# Phosphorus-doped crystals and their calculated substitution energy and change in volume per atom

For 20 phosphorus-doped crystals, the substitution energy and change in volume per atom were calculated with r2SCAN+D3(BJ)-ATM, using the unnamed code, and the results are collected in the table.

```
crystal,crystal structure,defect,substitution energy (eV),change in volume (%)
Mg3Cd3Se5S,P3m1,"P-doped, cell of 48 atoms",2.3,-0.61
GeBiTe3,P-31m,"P-doped, cell of 30 atoms",1.2,-3.28
WMo2Si6,C222,"P-doped, cell of 36 atoms",1.2,0.07
SiC,zinc blende,"P-doped, cell of 54 atoms",1.6,-0.49
AlAgO2,Pna2_1,"P-doped, cell of 32 atoms",5.1,3.52
BiVO4,I4_1/amd,"P-doped, cell of 36 atoms",5.9,5.23
HgSe,R3m,"P-doped, −1.2% biaxial strain in the (111) plane, cell of 32 atoms",1.2,-0.79
GeO2,Pbcn,"P-doped, cell of 24 atoms",7.4,10.88
ZrMoS4,P-6m2,"P-doped, −1.6% biaxial strain in the (0001) plane, cell of 24 atoms",2.8,-0.15
MoSeS,R3m,"P-doped, −3% biaxial strain in the (0001) plane, cell of 36 atoms",2.1,-1.56
WSeS,P3m1,"P-doped, cell of 48 atoms",1.7,-0.43
TaSiC2,P3m1,"P-doped, cell of 48 atoms",0.5,2.05
Sr3V2O8,R-3m,"P-doped, cell of 52 atoms",6.6,3.73
Mg3Nb6O11,P-3m1,"P-doped, cell of 40 atoms",5.7,2.95
MgO,I4/mmm,"P-doped, +0.8% biaxial strain in the (001) plane, cell of 54 atoms",10.0,2.10
BaRuO3,P6_3/mmc,"P-doped, cell of 30 atoms",4.5,4.27
Hf5Te4,I4/m,"P-doped, cell of 27 atoms",-0.5,-1.11
TiO2,Pnma,"P-doped, cell of 24 atoms",6.9,5.26
Mg2ZnCdO4,P4/mmm,"P-doped, cell of 32 atoms",7.2,4.69
Cd3SeS2,Cm,"P-doped, cell of 36 atoms",2.4,-0.72
```

The change in volume per atom and the substitution energy move mostly in the same direction: a larger change in volume per atom usually goes with a higher substitution energy. P-doped TaSiC2 and P-doped MoSeS go against this tendency: P-doped TaSiC2 has the larger change in volume per atom (2.05 % against −1.56 %), yet its substitution energy is lower, 0.5 eV against 2.1 eV. No crystal here exceeds P-doped GeO2 in change in volume per atom, which reaches 10.88 %, and none falls below P-doped GeBiTe3, which comes to −3.28 %. For the 9 crystals that contain oxygen, the change in volume per atom averages 4.74 %. The others average −0.64 %.

The defects are neutral, and their energies are for atoms exchanged with the pure elements.